This table holds calculated band gap and mean nearest-neighbour distance for 7 sheets that contain oxygen. The method is PBE, the unnamed program.

\begin{tabular}{lrr}
\hline
crystal & band gap (eV) & mean nearest-neighbour distance (Å) \\
\hline
V2MoO8 & 1.252 & 1.72 \\
ReWO6 & 0.000 & 1.81 \\
VCrCl2O2 & 0.000 & 2.10 \\
CrInFe2Cl4O4 & 0.000 & 2.12 \\
Bi2S2O & 1.011 & 2.52 \\
Bi2Se2O & 1.035 & 2.61 \\
Bi2Te2O & 0.526 & 2.75 \\
\hline
\end{tabular}

The mean band gap is 0.857 eV among the 3 crystals that contain bismuth and 0.313 eV among the rest. Sorting by band gap leaves the mean nearest-neighbour distance without any clear pattern.